We calculate the net spin moments per atom of 8 crystals that contain caesium with WC in GPAW, and the following table reports the results. A relaxation with PBEsol precedes these calculations and fixes the crystal structures. The calculations do not produce the mean atomic mass. We obtain it from the formula.

| crystal | net moment per atom (μB) | mean atomic mass (u) |
|---|---|---|
| Cs3CeF6 (Fm-3m) | 0.10 | 65.3 |
| CsNiCl3 (R-3m) | 0.40 | 59.6 |
| CsMnCl3 (R-3m) | 1.00 | 58.8 |
| CsRe2O6 (Fd-3m) | 0.22 | 66.8 |
| CsCuBr3 (P6_3/mmc) | 0.10 | 87.2 |
| CsCoCl3 (R-3m) | 0.60 | 59.6 |
| Cs2NaFeF6 (Fm-3m) | 0.50 | 45.9 |
| Cs2NaMnF6 (Fm-3m) | 0.40 | 45.8 |

The 3 crystals that contain chlorine have a mean net spin moment per atom of 0.67 μB, the others one of 0.26 μB. A larger net spin moment per atom tends to go with a lower mean atomic mass in this table. CsCoCl3 and Cs2NaMnF6 depart from the trend. With a net spin moment per atom of 0.60 μB, CsCoCl3 exceeds Cs2NaMnF6 (0.40 μB), yet the mean atomic mass of CsCoCl3, 59.6 u, is higher than that of Cs2NaMnF6, 45.8 u.